Calculations with r2SCAN in VASP were performed for 8 crystals of space group Fmmm, and the resulting mean nearest-neighbour distance and density are collected in the table below. The mean atomic mass is included for reference. It is obtained from the formula, not from the calculations.

| crystal | mean atomic mass (u) | mean nearest-neighbour distance (Å) | density (g/cm³) |
|---|---|---|---|
| Ta3W2 | 182.1 | 2.755 | 17.65 |
| ZrW6 | 170.6 | 2.729 | 17.04 |
| WMo2 | 125.2 | 2.736 | 13.16 |
| In2TeS | 97.3 | 2.829 | 5.35 |
| Ga2TeS | 74.8 | 2.616 | 4.86 |
| Al2TeS | 53.4 | 2.566 | 3.45 |
| Al2Cl3F3 | 27.2 | 2.000 | 2.62 |
| Ca7MgC16 | 20.7 | 1.654 | 2.06 |

The smallest mean nearest-neighbour distance is obtained for Ca7MgC16, with 1.654 Å, and the largest for In2TeS, with 2.829 Å. A higher density tends to go with a larger mean nearest-neighbour distance in this table. An exception is found in ZrW6 and In2TeS: ZrW6 has the higher density of the two (17.04 g/cm³ against 5.35 g/cm³), yet its mean nearest-neighbour distance is smaller than that of In2TeS (2.729 Å against 2.829 Å). Along Al2TeS 2.566 Å, Ga2TeS 2.616 Å, In2TeS 2.829 Å, where only one element moves down its group, each step is accompanied by a rise in the mean nearest-neighbour distance.